## Results for crystals that contain sulfur: band gaps

This memo collects calculated band gaps for 21 crystals that contain sulfur. The calculations were run with PBE in GPAW. The mean atomic mass column follows from the chemical formula and does not depend on the calculations.

\begin{tabular}{lrrr}
\hline
crystal & structure & mean atomic mass (u) & band gap (eV) \\
\hline
SO2 & P4\_32\_12 & 21.35 & 2.94 \\
Zr2Si2SO7 & Cm & 31.89 & 2.84 \\
Mg2SeS & R3m & 39.91 & 2.65 \\
KNbSO2 & P4mm & 39.21 & 1.64 \\
Zn2CdS3 & P3m1 & 56.56 & 1.40 \\
ZnCd2S3 & Imm2 & 64.40 & 1.23 \\
KLiS2 & P3m1 & 27.54 & 1.18 \\
KScTeS & R3m & 60.93 & 0.77 \\
Ag2P2Te3S3 & Cm & 75.67 & 0.64 \\
CuAgS & Pnma & 67.83 & 0.55 \\
CaMgSO & Pmmm & 28.11 & 0.52 \\
Cd3Te2S & I-4m2 & 104.08 & 0.51 \\
Pb4Te3S & Cmmm & 155.46 & 0.00 \\
Zn2SeS & R-3m & 60.45 & 0.00 \\
ZrSbS2 & Pmm2 & 69.28 & 0.00 \\
ZrWS2 & Pmm2 & 84.80 & 0.00 \\
HfWS8 & P422 & 61.88 & 0.00 \\
MnHgS2 & P3m1 & 79.91 & 0.00 \\
MnPbS3 & P6\_3mc & 71.66 & 0.00 \\
In2Cu2Se3S & C2 & 78.21 & 0.00 \\
Mg2Zn2Te2SeS & P4mm & 68.20 & 0.00 \\
\hline
\end{tabular}

In most cases, a higher mean atomic mass goes together with a smaller band gap. One exception: Ag2P2Te3S3 has a higher mean atomic mass than Zn2SeS (75.67 u against 60.45 u), while the band gap of Ag2P2Te3S3 is larger (0.64 eV against 0.00 eV). Splitting the table by whether the crystals contain oxygen gives 4 crystals with a mean band gap of 1.98 eV, and a mean of 0.53 eV for the rest.

Measured band gaps are usually larger than those calculated with PBE.